### Table of volume per atom and lattice parameter b for crystals of space group P2/m that contain selenium

Calculations with PBE in GPAW 26.7.0 give the volume per atom and lattice parameter b of the 7 crystals of space group P2/m that contain selenium shown in the table. The mean atomic mass follows from the formula alone and is not computed. It is known that PBE usually overestimates volumes slightly. The densities are then slightly too low.

```
crystal     mean atomic mass (u)  volume per atom (Å³)   b (Å)
OsMoTe2Se2                116.55                22.071  3.7378
ZnCdPb6Se8                128.30                27.935  4.3491
IrMoTe2Se2                116.89                22.450  3.9114
Sn4Te2SeS                 105.13                29.231  4.3639
Cd4TeSe2S                  95.91                25.157  4.0363
MgGaSe2I                   75.77                28.919  3.7911
ZrCrAgSe4                  81.00                23.530  3.7642
```

The lattice parameter b ranges from 3.7378 Å for OsMoTe2Se2 to 4.3639 Å for Sn4Te2SeS. A larger volume per atom mostly goes with a larger lattice parameter b in this table. The trend does not hold for every pair. MgGaSe2I has the larger volume per atom (28.919 Å³ against 25.157 Å³), yet its lattice parameter b is smaller than that of Cd4TeSe2S (3.7911 Å against 4.0363 Å).